Crystals that contain titanium, with calculated maximum zone-centre phonon frequency without LO shift, longitudinal speed of sound and shear modulus

The following values of maximum zone-centre phonon frequency without LO shift, longitudinal speed of sound and shear modulus were obtained by calculation for 12 crystals that contain titanium. All calculations used PBEsol as implemented in Quantum ESPRESSO.

| crystal | structure | max. phonon at Γ, no LO shift (cm⁻¹) | longitudinal speed of sound (km/s) | shear modulus (GPa) |
|---|---|---|---|---|
| TiRhAs | half-Heusler | 257 | 5.785 | 60 |
| TiTaMo2 | Heusler | 270 | 5.035 | 49 |
| TiRe | CsCl type | 279 | 5.224 | 86 |
| TiTaAl2 | Pmmm | 321 | 5.717 | 72 |
| Ti2CuRu | P4/mmm | 323 | 5.970 | 68 |
| TiSiSe | P4/nmm | 403 | 6.758 | 93 |
| LiTiAlPd | F-43m | 444 | 6.435 | 77 |
| TiSi | Pnma | 465 | 8.271 | 106 |
| Li2TiAl | Heusler | 474 | 7.073 | 49 |
| TiNbCN | P4/mmm | 612 | 9.330 | 210 |
| TiTaNbC3 | I4mm | 699 | 8.074 | 221 |
| SrTi2PbO6 | Fm-3m | 816 | 6.996 | 107 |

Of all entries, TiNbCN has the highest longitudinal speed of sound (9.330 km/s) and TiTaMo2 the lowest (5.035 km/s). A higher maximum zone-centre phonon frequency without LO shift mostly goes together with a higher longitudinal speed of sound in this table. An exception is found in SrTi2PbO6 and TiSi: the maximum zone-centre phonon frequency without LO shift of SrTi2PbO6 is higher (816 cm⁻¹ against 465 cm⁻¹), but its longitudinal speed of sound of 6.996 km/s is lower than the 8.271 km/s of TiSi. Likewise, TiRe has the higher maximum zone-centre phonon frequency without LO shift when compared with TiRhAs, with 279 cm⁻¹ against 257 cm⁻¹. Its longitudinal speed of sound is nevertheless lower: 5.224 km/s for TiRe and 5.785 km/s for TiRhAs.